# Point defects in crystals that contain sulfur: maximum atomic spin moment and substitution energy

We use the unnamed code with r2SCAN+rVV10 to calculate the maximum atomic spin moment and substitution energy of 12 point defects in crystals that contain sulfur. The table shows the results.

```
crystal,crystal structure,defect,max. spin moment of an atom (μB),substitution energy (eV)
InCd2AgS4,I-42m,"Ti-doped, cell of 40 atoms",0.73,-1.21
VPt3S8,P-3m1,"Ta-doped, cell of 36 atoms",1.33,-1.07
Cu2SiS3,Cc,"V-doped, cell of 36 atoms",1.28,-0.82
CuInS2,I-42d,"Fe-doped, cell of 32 atoms",3.60,0.65
Sb2S3,Pnma,"Ni-doped, cell of 40 atoms",0.71,0.90
Ga2TeS2,I4_1md,"As-doped, cell of 30 atoms",0.45,1.32
HgS,zinc blende,"Pt-doped, cell of 32 atoms",0.79,1.52
ZnGa2S4,P-42m,"As-doped, cell of 28 atoms",0.40,2.17
CdAg2SiS4,Pmn2_1,"Sb-doped, cell of 32 atoms",0.24,2.68
SnS2,P6_3mc,"B-doped, cell of 24 atoms",0.27,2.88
BeS,zinc blende,"Sb-doped, cell of 54 atoms",0.20,5.23
ZrS2,CdI2 type,"Ag-doped, cell of 27 atoms",0.20,7.42
```

As a rule, the table shows a smaller maximum atomic spin moment for crystals whose substitution energy is higher. Fe-doped CuInS2 does not follow this trend. Its substitution energy is higher than that of Ti-doped InCd2AgS4 (0.65 eV against -1.21 eV), but its maximum atomic spin moment is larger (3.60 μB against 0.73 μB). The defects are neutral, and their energies are for atoms exchanged with the pure elements.